**Lattice parameter a and degree of spin polarisation near the Fermi level, calculated for crystals with the half-Heusler structure**

We calculated lattice parameter a and degree of spin polarisation near the Fermi level for 6 crystals with the half-Heusler structure with AM05, running VASP 6.6.1. The values follow.

```
crystal  a (Å)  degree of spin polarisation (%)
VNiSi    5.415                               76
NiMoSi   5.527                               16
FeNiSb   5.755                               79
MnNiSb   5.813                               93
MnPtSb   6.134                               84
PtReSb   6.139                                9
```

Knowing the lattice parameter a of a crystal here says little about its degree of spin polarisation near the Fermi level. The largest lattice parameter a is that of PtReSb, at 6.139 Å, and the smallest is that of VNiSi, at 5.415 Å. For MnPtSb and PtReSb the lattice parameters a are nearly equal, 6.134 Å and 6.139 Å, while the degrees of spin polarisation near the Fermi level differ clearly, 84 % and 9 %.